For 11 crystals of space group Cm, the table gives the band gap and effective hole mass. These are calculated values, obtained with LDA in VASP 6.6.1. The atomic positions and cell shapes come from an earlier relaxation with r2SCAN. We include the mean atomic mass for reference. It comes from the chemical formula, not from the calculations.

```json
[
  {"crystal": "Ba4Y2ScSbSe10", "mean atomic mass (u)": 93.5, "band gap (eV)": 1.0, "hole mass (mₑ)": 1.979},
  {"crystal": "Ba4Y2ScInSe10", "mean atomic mass (u)": 93.1, "band gap (eV)": 1.3, "hole mass (mₑ)": 0.441},
  {"crystal": "NaLiY2Te4", "mean atomic mass (u)": 89.8, "band gap (eV)": 0.7, "hole mass (mₑ)": 0.286},
  {"crystal": "MgZn2Te2Se", "mean atomic mass (u)": 81.5, "band gap (eV)": 0.8, "hole mass (mₑ)": 0.272},
  {"crystal": "Cd6SeS5", "mean atomic mass (u)": 76.1, "band gap (eV)": 0.7, "hole mass (mₑ)": 0.275},
  {"crystal": "La4C4S3O", "mean atomic mass (u)": 59.7, "band gap (eV)": 1.8, "hole mass (mₑ)": 2.203},
  {"crystal": "AlGaIn4N6", "mean atomic mass (u)": 53.3, "band gap (eV)": 0.6, "hole mass (mₑ)": 0.269},
  {"crystal": "Al5GaSb2P4", "mean atomic mass (u)": 47.7, "band gap (eV)": 0.6, "hole mass (mₑ)": 0.273},
  {"crystal": "InAlN2", "mean atomic mass (u)": 42.5, "band gap (eV)": 1.2, "hole mass (mₑ)": 0.402},
  {"crystal": "Al5GaAs2P4", "mean atomic mass (u)": 39.9, "band gap (eV)": 1.4, "hole mass (mₑ)": 0.337},
  {"crystal": "Si7SnC8", "mean atomic mass (u)": 25.7, "band gap (eV)": 1.6, "hole mass (mₑ)": 0.697}
]
```

Crystals with a larger band gap mostly have a larger effective hole mass as well. Al5GaAs2P4 and Ba4Y2ScSbSe10 go against this. Although Al5GaAs2P4 has the larger band gap of the two (1.4 eV and 1.0 eV), its effective hole mass of 0.337 mₑ is smaller than the 1.979 mₑ of Ba4Y2ScSbSe10.